### Table of maximum atomic spin moment and maximum gap near the Fermi level for point defects in crystals that contain silicon

Using the unnamed code with r2SCAN, we computed maximum atomic spin moment and maximum gap near the Fermi level for 10 point defects in crystals that contain silicon. The values follow. These calculations use structures relaxed with PBEsol.

\begin{tabular}{lrrrr}
\hline
crystal & crystal structure & defect & max. spin moment of an atom (μB) & max. gap near the Fermi level (eV) \\
\hline
Si3N4 & I-43d & N interstitial, cell of 57 atoms & 0.3 & 2.7 \\
Sc2TiSiO7 & Cm & Sc vacancy, cell of 32 atoms & 0.5 & 3.0 \\
SiGeSnN4 & Pm & Bi-doped, cell of 28 atoms & 0.2 & 0.4 \\
ScInSi2O7 & C2 & Pb-doped, cell of 44 atoms & 0.2 & 2.7 \\
Mg4SiGeO8 & I-4 & Mg vacancy, cell of 27 atoms & 0.3 & 4.2 \\
Si3CO8 & C2 & In-doped, cell of 48 atoms & 0.2 & 5.2 \\
Si2GeN4 & Pm & Ge vacancy (site 1 of 2), cell of 41 atoms & 0.8 & 3.1 \\
SiO2 & rutile & 12.5\% N, +1\% biaxial strain in the (001) plane & 0.6 & 3.7 \\
HfSiO4 & I4\_1/a & H interstitial, cell of 25 atoms & 0.2 & 5.2 \\
Si2SnO6 & C2 & V-doped, cell of 36 atoms & 0.7 & 2.9 \\
\hline
\end{tabular}

Crystals that contain oxygen (7 in all) average 3.8 eV in maximum gap near the Fermi level, against 2.1 eV for the remaining ones. No clear link between the maximum gap near the Fermi level and the maximum atomic spin moment appears here.